## Calculated change in volume per atom and distance to the site's neighbours of point defects in crystals that contain zirconium

Below are 13 point defects in crystals that contain zirconium with their change in volume per atom and distance to the site's neighbours. All values are calculated, with CHGNet 0.3.0 in the chgnet package.

```
crystal    crystal structure                                                             defect  change in volume (%)  mean distance to neighbours (Å)
ZrAlB4                  Pmmm  Hf-doped, +1% biaxial strain in the (001) plane, cell of 24 atoms                -0.138                            2.491
Ba2ZrTiO6               P4mm                                                            16.7% N                 1.288                            2.127
ZrHfO4                I4_1/a                                         Cu-doped, cell of 24 atoms                 0.311                            1.972
ZrTiSi4               P2_1/m                                         Sc-doped, cell of 24 atoms                -0.121                            2.834
ZrSi                    Pnma                 6.25% Nb, −0.75% biaxial strain in the (010) plane                -0.881                            2.721
ZrSn3O8                 Immm                                         Ti-doped, cell of 24 atoms                -1.911                            2.016
Zr2Hf2C3N               C2/m                12.5% Nb, +0.8% biaxial strain in the (10-10) plane                -0.552                            2.299
ZrTi2CN2                P3m1                                                            12.5% B                 1.356                            2.220
Zr2CS               P6_3/mmc                                                              25% N                -4.713                            2.419
ZrHfCN                   R3m                                                             25% Bi                 3.074                            2.453
Zr3MoN4                P-6m2                                         Ti-doped, cell of 32 atoms                -1.382                            2.237
SrZrO3      cubic perovskite                                                            8.33% N                 0.584                            2.101
MgZrCu2C2             P4/mmm                                                              25% N                -1.362                            1.960
```

- In these data the distance to the site's neighbours shows no clear dependence on the change in volume per atom.
- No crystal here has a distance to the site's neighbours above that of Sc-doped ZrTiSi4 (2.834 Å) or below that of MgZrCu2C2 with 25% N (1.960 Å).
- Separating out the 4 crystals that contain oxygen gives a mean distance to the site's neighbours of 2.054 Å for them and 2.404 Å for the rest.